Here are 10 crystals that contain palladium. Their Poisson's ratio and bulk modulus were calculated with EAM in LAMMPS 22 Jul 2025.

\begin{tabular}{lrr}
\hline
crystal & Poisson's ratio & bulk modulus (GPa) \\
\hline
Fe2Ni5Pd (Pmmm) & 0.330 & 151.1 \\
CoNi2Pd2 (R3m) & 0.348 & 157.0 \\
Co2NiPd (Pmmm) & 0.354 & 166.4 \\
Co2AgPd (P2/m) & 0.355 & 177.8 \\
Co2Ni3Pd2Pt (Pmm2) & 0.357 & 182.9 \\
Fe2NiPd5 (I4/mmm) & 0.363 & 184.4 \\
FeCoPd2 (P2/m) & 0.358 & 185.1 \\
Ni2PdPt2 (Cm) & 0.383 & 223.6 \\
Pd2Pt3 (C2/m) & 0.392 & 277.9 \\
PdPt3 (Cu3Au type) & 0.395 & 283.7 \\
\hline
\end{tabular}

The bulk modulus ranges from 151.1 GPa for Fe2Ni5Pd to 283.7 GPa for PdPt3. The bulk modulus and the Poisson's ratio tend to move together: higher bulk modulus, higher Poisson's ratio.

FeCoPd2 and Fe2NiPd5 go against this: FeCoPd2 has the higher bulk modulus (185.1 GPa vs 184.4 GPa), yet its Poisson's ratio is lower (0.358 vs 0.363). Averaged over the 4 crystals that contain platinum, the bulk modulus is 242.0 GPa, against 170.3 GPa for the rest.